# Electron affinity and band gap calculated for single layers

The table below gives the electron affinity and band gap for 10 single layers. All values were obtained from MS2 calculations carried out in GPAW 26.7.0. The structures entering the calculations were taken from an earlier relaxation with rev-vdW-DF2.

```
crystal  electron affinity (eV)  band gap (eV)
GeSnO2                     4.06          1.773
BP                         3.99          1.225
GeSnSe2                    3.98          0.844
GeSnS2                     3.88          0.989
MoTe2                      3.87          1.143
GeSnTe2                    3.81          0.721
Sn2TeSe                    3.67          0.379
WSe2                       3.57          1.656
Pb2TeSe                    3.50          0.919
BN                         0.98          4.946
```

The electron affinity ranges from 0.98 eV for BN to 4.06 eV for GeSnO2. No systematic correlation between the band gap and the electron affinity is apparent in these data.